## Band gap and ionisation energy results for sheets that contain tin

The table below lists the band gap and ionisation energy of 8 sheets that contain tin, calculated with r2SCAN in VASP 6.6.1. Structural relaxation had been done separately, with r2SCAN+rVV10.

```json
[
  {"crystal": "SnSb2Te4", "form": "2 layers", "band gap (eV)": 0.554, "ionisation energy (eV)": 4.747},
  {"crystal": "GeSnSb4Te8", "form": "2 layers", "band gap (eV)": 0.490, "ionisation energy (eV)": 4.700},
  {"crystal": "SnTe", "form": "single layer", "band gap (eV)": 0.946, "ionisation energy (eV)": 4.192},
  {"crystal": "GeSnS3", "form": "single layer", "band gap (eV)": 2.241, "ionisation energy (eV)": 5.844},
  {"crystal": "SnO", "form": "3 layers", "band gap (eV)": 0.561, "ionisation energy (eV)": 4.373},
  {"crystal": "SnSe", "form": "2 layers", "band gap (eV)": 1.168, "ionisation energy (eV)": 4.614},
  {"crystal": "GeSnBi4Te8", "form": "2 layers", "band gap (eV)": 0.829, "ionisation energy (eV)": 5.056},
  {"crystal": "SnBiSbTe4", "form": "2 layers", "band gap (eV)": 0.627, "ionisation energy (eV)": 4.892}
]
```

The upper end of the ionisation energy range was 5.844 eV, for GeSnS3. The lower end was 4.192 eV, for SnTe. The ionisation energy did not follow the band gap in any evident way.